This table covers 8 crystals of space group Fm-3m. The columns give mean nearest-neighbour distance, formation energy, effective hole mass and Poisson's ratio, calculated with PBEsol in VASP 6.6.1.

| crystal | mean nearest-neighbour distance (Å) | formation energy (eV/atom) | hole mass (mₑ) | Poisson's ratio |
|---|---|---|---|---|
| Cs2CdPbCl6 | 2.8658 | −1.5389 | 0.6 | 0.33 |
| NbVAg2O6 | 2.0485 | −1.7128 | 1.6 | 0.34 |
| Ba2TiPbO6 | 2.1754 | −2.5006 | 1.1 | 0.25 |
| BaSrTi2O6 | 2.1345 | −3.2428 | 1.1 | 0.23 |
| Cs2ReCl6 | 2.6354 | −1.3859 | 2.5 | 0.26 |
| Rb2AgBiCl6 | 2.8558 | −1.3329 | 0.4 | 0.36 |
| Cs2LiAlH6 | 2.0898 | −0.2736 | 0.7 | 0.35 |
| TaAlPb2O6 | 2.0995 | −2.3162 | 0.4 | 0.28 |

The Poisson's ratio is highest for Rb2AgBiCl6 (0.36) and lowest for BaSrTi2O6 (0.23). Crystals with a higher formation energy mostly have a higher Poisson's ratio as well. Compare Cs2ReCl6 and NbVAg2O6. For Cs2ReCl6, the formation energy is −1.3859 eV/atom, for NbVAg2O6 it is −1.7128 eV/atom. So the formation energy of Cs2ReCl6 is higher. But the Poisson's ratio of Cs2ReCl6, 0.26, is lower than that of NbVAg2O6, 0.34. The mean Poisson's ratio is 0.28 for the 4 crystals that contain oxygen. It is 0.33 for the rest.